## Young's modulus, lattice parameter a and lattice parameter b of crystals of space group C222 that contain germanium

For 10 crystals of space group C222 that contain germanium I calculated the Young's modulus, lattice parameter a and lattice parameter b with PBEsol, using the unnamed code. The results are in the table below.

\begin{tabular}{lrrr}
\hline
crystal & Young's modulus (GPa) & a (Å) & b (Å) \\
\hline
Ti2NbGe6 & 258.7 & 4.90 & 8.4746 \\
Ti2MoSi4Ge2 & 315.5 & 4.73 & 8.2190 \\
Ti2NbSi4Ge2 & 304.5 & 4.78 & 8.2725 \\
Ti2VGe6 & 252.0 & 4.83 & 8.3896 \\
TaW2Ge6 & 287.4 & 4.87 & 8.3857 \\
Zr2TaGe6 & 250.5 & 5.03 & 8.7508 \\
Ti2TaSi4Ge2 & 309.8 & 4.78 & 8.2667 \\
Ta2NbSi2Ge4 & 309.0 & 4.89 & 8.4543 \\
TaV2Ge6 & 272.1 & 4.84 & 8.3329 \\
Ti2TaGe6 & 262.6 & 4.90 & 8.4678 \\
\hline
\end{tabular}

Crystals with a higher Young's modulus mostly have a smaller lattice parameter b, though not in every case. Ta2NbSi2Ge4 does not fit the trend. Compared with TaV2Ge6, its Young's modulus is higher (309.0 GPa against 272.1 GPa), while its lattice parameter b is larger (8.4543 Å against 8.3329 Å). Young's modulus ranges from 250.5 GPa for Zr2TaGe6 up to 315.5 GPa for Ti2MoSi4Ge2.